## Point defects in crystals that contain indium: computed defect formation energy and outward shift of the neighbours

Using VASP 6.6.1 at the PBEsol level, we obtain the defect formation energy and outward shift of the neighbours of 9 point defects in crystals that contain indium, listed in the table.

| crystal | crystal structure | defect | defect formation energy (eV) | mean outward shift of neighbours (Å) |
|---|---|---|---|---|
| Al2GaIn2P5 | R3m | P vacancy (site 1 of 5), cell of 29 atoms | 2.36 | −0.29 |
| GaInN2 | P3m1 | N vacancy (next to 1 Ga and 3 In), cell of 35 atoms | 1.52 | −0.08 |
| AlInCu2O4 | P-3m1 | Al-on-Cu antisite, cell of 32 atoms | −0.80 | −0.08 |
| GaInSe2 | P4/mmm | Ga-on-In antisite, cell of 32 atoms | 0.09 | −0.04 |
| GaIn3SbP3 | Pm | P vacancy (next to 4 In), cell of 31 atoms | 1.39 | −0.15 |
| Al3In2SbAs4 | R3m | In vacancy (next to 3 As and 1 Sb), cell of 29 atoms | 2.95 | −0.40 |
| In3Sb2As | P3m1 | In vacancy (next to 1 As and 3 Sb), cell of 23 atoms | 2.29 | −0.46 |
| LiIn | CsCl type | Li vacancy, cell of 31 atoms | 0.86 | −0.14 |
| Ga2InN3 | P3m1 | In-on-Ga antisite (site 4 of 4), cell of 36 atoms | 1.13 | 0.16 |

- The table shows a tendency for the defect formation energy to decrease as the outward shift of the neighbours increases.
- A case that does not fit is the comparison of the In-on-Ga antisite in Ga2InN3 (outward shift of the neighbours 0.16 Å, defect formation energy 1.13 eV) with the Al-on-Cu antisite in AlInCu2O4 (outward shift of the neighbours −0.08 Å, defect formation energy −0.80 eV), where the larger outward shift of the neighbours is accompanied by a higher defect formation energy.
- The 3 crystals that contain antimony have a mean outward shift of the neighbours of −0.34 Å, and the others have one of −0.08 Å.
- The In-on-Ga antisite in Ga2InN3 gives the largest outward shift of the neighbours, 0.16 Å. At the other end, the In vacancy in In3Sb2As gives −0.46 Å.

Each defect is neutral, and its energy takes the pure elements as the source and sink of the exchanged atoms.